The table lists surface energy and mean nearest-neighbour distance for 14 films that contain copper. All values were calculated with PET-MAD-S 1.6 in UPET.

```json
[
  {"crystal": "TaCu(11-20)", "crystal structure": "WC type", "film": "9.8 Å", "surface energy (J/m²)": 1.9, "mean nearest-neighbour distance (Å)": 2.5467},
  {"crystal": "CaCuP(11-20)", "crystal structure": "P6_3/mmc", "film": "8.0 Å", "surface energy (J/m²)": 1.3, "mean nearest-neighbour distance (Å)": 2.4426},
  {"crystal": "CuAuSn2(10-10)", "crystal structure": "P-3m1", "film": "14.9 Å", "surface energy (J/m²)": 0.8, "mean nearest-neighbour distance (Å)": 2.6571},
  {"crystal": "CuPt(10-10)", "crystal structure": "R-3m", "film": "3.9 Å", "surface energy (J/m²)": 2.0, "mean nearest-neighbour distance (Å)": 2.5357},
  {"crystal": "TiCu4S4(001)", "crystal structure": "I-42m", "film": "16.0 Å", "surface energy (J/m²)": 0.3, "mean nearest-neighbour distance (Å)": 2.2978},
  {"crystal": "GaCuO2(10-10)", "crystal structure": "P6_3/mmc", "film": "12.7 Å", "surface energy (J/m²)": 0.9, "mean nearest-neighbour distance (Å)": 1.8779},
  {"crystal": "CuSi2N3(110)", "crystal structure": "Cmc2_1", "film": "9.5 Å", "surface energy (J/m²)": 1.7, "mean nearest-neighbour distance (Å)": 1.7301},
  {"crystal": "Cu2SiSeS2(010)", "crystal structure": "Imm2", "film": "22.0 Å", "surface energy (J/m²)": 0.3, "mean nearest-neighbour distance (Å)": 2.1945},
  {"crystal": "AlCuTe2(11-20)", "crystal structure": "R-3m", "film": "6.0 Å", "surface energy (J/m²)": 0.6, "mean nearest-neighbour distance (Å)": 2.7051},
  {"crystal": "Al6CuIrMo(100)", "crystal structure": "I4mm", "film": "6.0 Å", "surface energy (J/m²)": 1.2, "mean nearest-neighbour distance (Å)": 2.4540},
  {"crystal": "Al2CuIr(110)", "crystal structure": "P4/mmm", "film": "8.4 Å", "surface energy (J/m²)": 1.7, "mean nearest-neighbour distance (Å)": 2.5326},
  {"crystal": "NiCu(101)", "crystal structure": "P4/mmm", "film": "10.0 Å", "surface energy (J/m²)": 2.0, "mean nearest-neighbour distance (Å)": 2.4412},
  {"crystal": "CuTe(110)", "crystal structure": "rock salt", "film": "9.5 Å", "surface energy (J/m²)": 0.5, "mean nearest-neighbour distance (Å)": 2.6363},
  {"crystal": "Al6CuRu2(100)", "crystal structure": "C2/m", "film": "12.5 Å", "surface energy (J/m²)": 1.6, "mean nearest-neighbour distance (Å)": 2.5564}
]
```

Knowing the surface energy of a crystal here does not help to guess its mean nearest-neighbour distance. The largest mean nearest-neighbour distance in the table belongs to AlCuTe2(11-20). The smallest belongs to CuSi2N3(110).